Computed bulk modulus, maximum zone-centre phonon frequency without LO shift and band gap for a set of crystals that contain selenium

The following table gives 8 crystals that contain selenium together with their bulk modulus, maximum zone-centre phonon frequency without LO shift and band gap, as obtained from PBE calculations run in VASP 6.6.1.

| crystal | bulk modulus (GPa) | max. phonon at Γ, no LO shift (cm⁻¹) | band gap (eV) |
|---|---|---|---|
| MgZn2Se3 (P3m1) | 51.83 | 298 | 1.412 |
| MgZn2HgSe4 (Pmm2) | 49.75 | 293 | 0.645 |
| Zr2FeRuSe2 (R3m) | 141.53 | 254 | 0.000 |
| ZnGa2Se4 (I-4) | 36.86 | 241 | 1.380 |
| ScSnSe2I (I-4m2) | 36.94 | 238 | 0.708 |
| LaPd3Se4 (Pm-3n) | 84.80 | 224 | 0.000 |
| Hg2TeSe (P3m1) | 37.12 | 148 | 0.000 |
| CdSnSeS (P4/mmm) | 56.72 | 146 | 0.000 |

It helps to split the table in two. Of the crystals, 3 contain zinc, and their mean band gap is 1.146 eV, whereas the other crystals have a mean of 0.142 eV. As a rule, though not without exceptions, the crystals whose band gap is larger also have a higher maximum zone-centre phonon frequency without LO shift. One exception is worth pointing out: ZnGa2Se4 has a larger band gap than MgZn2HgSe4 (1.380 eV against 0.645 eV), but its maximum zone-centre phonon frequency without LO shift is lower, 241 cm⁻¹ compared with 293 cm⁻¹.